For 7 crystals with the zinc-blende structure, the band gaps were calculated with PBEsol using FLEUR. The values are given below. The structures used were not relaxed with the present method but had been relaxed earlier with LDA. The column with the mean atomic mass is derived from the formula, not from the calculated results.

```
crystal  band gap (eV)  mean atomic mass (u)
CdTe              0.76                   120
InAs              0.00                    95
GaAs              0.62                    72
BSb               0.64                    66
AlAs              1.32                    51
ZnS               2.21                    49
BAs               1.07                    43
```

- In terms of band gap, ZnS comes out on top with 2.21 eV, and InAs at the bottom with 0.00 eV.
- Where a crystal has a higher mean atomic mass than another, its band gap is in most cases smaller.
- Exceptions exist, such as CdTe compared with GaAs. The mean atomic mass of CdTe (120 u) is higher than that of GaAs (72 u), but its band gap (0.76 eV) is larger than 0.62 eV.
- The series BAs 1.07 eV, AlAs 1.32 eV, GaAs 0.62 eV, InAs 0.00 eV differs only in one element, taken from successive rows of the same group. No steady trend in band gap is found along it.